Below, 8 point defects in crystals that contain titanium are compared by their distance to the site's neighbours, density of states near the Fermi level and substitution energy, each calculated with PBEsol as implemented in VASP 6.6.1.

```
crystal,crystal structure,defect,mean distance to neighbours (Å),DOS within 0.4 eV of the Fermi level (states/eV per atom),substitution energy (eV)
ZrTiTe2N,–,"Hf-doped, sheet, cell of 35 atoms",2.23,0.45,0.14
TiTaSi2,P-6m2,"Ga-doped, cell of 36 atoms",2.79,0.50,0.40
ZrHfTiN3,Imm2,"C-doped, cell of 30 atoms",2.20,0.37,1.78
ZrTiH4,C2/m,"Hf-doped, cell of 24 atoms",2.00,0.33,0.14
TiTaAl12Mo2,I4/mmm,"Ga-doped, cell of 32 atoms",2.78,0.38,0.17
TiTaAl2,Cmmm,"Mo-doped, cell of 36 atoms",2.81,0.62,0.13
HfTiN,Cmmm,"Nb-doped, cell of 24 atoms",2.17,0.47,0.53
TiAl,WC type,"Sc-doped, cell of 36 atoms",2.92,1.09,0.29
```

- Looking down the table, the crystals with a larger distance to the site's neighbours mostly show a higher density of states near the Fermi level as well.
- Not every crystal follows this pattern. Compare Ga-doped TiTaAl12Mo2 and Nb-doped HfTiN, whose distance to the site's neighbours values are 2.78 Å and 2.17 Å, respectively. Although the distance to the site's neighbours of Ga-doped TiTaAl12Mo2 is larger, its density of states near the Fermi level (0.38 states/eV per atom) is lower than that of Nb-doped HfTiN (0.47 states/eV per atom).
- Of all entries, Sc-doped TiAl shows the largest distance to the site's neighbours, 2.92 Å, and Hf-doped ZrTiH4 the smallest, 2.00 Å.

Each defect is treated as neutral, and its energy is for atoms exchanged with the pure elements.